## Calculated mean nearest-neighbour distance and density of crystals of three elements

Below are 8 crystals of three elements. The mean nearest-neighbour distance and density in the table come from LDA calculations run in SIESTA.

```
crystal,structure,mean nearest-neighbour distance (Å),density (g/cm³)
MnCoO3,R-3,1.85,6.13
LiNbO3,R3c,1.92,4.80
Zr2AlSi2,Immm,2.55,5.32
TiAlCu2,Heusler,2.55,6.54
BaClF,P4/nmm,2.77,4.89
TaBiTe4,P2/m,2.82,8.44
CaPbSe2,R-3m,2.95,6.34
Sr3CaSe4,Pm-3m,3.04,4.58
```

I could not find a consistent link between the mean nearest-neighbour distance and the density in these data. Sr3CaSe4 has the largest mean nearest-neighbour distance in the table at 3.04 Å, and MnCoO3 the smallest mean nearest-neighbour distance at 1.85 Å.